Let us work through a set of 20 crystals with the cubic perovskite structure. Their lattice parameter a and density were calculated with SIESTA at the WC level and are listed below.

| crystal | a (Å) | density (g/cm³) |
|---|---|---|
| CaSiO3 | 3.59 | 4.182 |
| CsSnI3 | 6.20 | 4.415 |
| AlAgO3 | 3.96 | 4.888 |
| CsSnF3 | 4.69 | 4.956 |
| SrTiO3 | 3.90 | 5.140 |
| BaZrSe3 | 5.20 | 5.501 |
| CsCdF3 | 4.43 | 5.764 |
| SrNbO3 | 4.03 | 5.810 |
| CsPbF3 | 4.84 | 5.821 |
| YCuO3 | 3.74 | 6.341 |
| LaAlO3 | 3.78 | 6.560 |
| BaFeO3 | 3.91 | 6.708 |
| BaNbO3 | 4.09 | 6.776 |
| CsHgF3 | 4.53 | 6.970 |
| LaMnO3 | 3.85 | 7.032 |
| LaAgO3 | 4.06 | 7.311 |
| LaCuO3 | 3.83 | 7.419 |
| LaCoO3 | 3.79 | 7.493 |
| SnPbO3 | 4.10 | 8.980 |
| HfPbO3 | 4.12 | 10.330 |

The highest density in the table belongs to HfPbO3 (10.330 g/cm³). The lowest belongs to CaSiO3 (4.182 g/cm³). Comparing lattice parameter a with density, we find no clear relation between the two in this table. If we pick out the 3 crystals that contain lead, their mean density is 8.377 g/cm³, compared with 6.074 g/cm³ for the remaining ones.